### Tabulated formation energy and minimum direct gap for crystals of three elements

For 9 crystals of three elements, the formation energy and minimum direct gap were computed with VASP 6.6.1 using rev-vdW-DF2. The values are collected in the table below. Unlike the other columns, the mean atomic mass requires no calculation, since it is fixed by the formula.

| crystal | structure | formation energy (eV/atom) | minimum direct gap (eV) | mean atomic mass (u) |
|---|---|---|---|---|
| MgIn2S4 | P6_3mc | -0.858 | 0.551 | 54.60 |
| Mo2Te3Se | P2_1/m | -0.339 | 0.876 | 108.95 |
| Mo4Te7Se | Cm | -0.301 | 0.884 | 113.00 |
| WMo3Te8 | Imm2 | -0.206 | 0.926 | 124.37 |
| GaBP2 | P-6m2 | 0.464 | 0.973 | 35.62 |
| GePb7O8 | Cm | -1.215 | 1.170 | 103.19 |
| V2Sn3O8 | C2 | -2.046 | 1.950 | 45.08 |
| WMo3O12 | Pm | -2.115 | 2.245 | 41.48 |
| ZnPb2F6 | Immm | -2.366 | 3.946 | 65.97 |

The table shows a general tendency for the formation energy to decrease with increasing minimum direct gap, even if individual crystals depart from it. A comparison of GaBP2 with MgIn2S4 runs the other way. With 0.973 eV against 0.551 eV, the minimum direct gap of GaBP2 is larger, while its formation energy, 0.464 eV/atom against -0.858 eV/atom, is higher.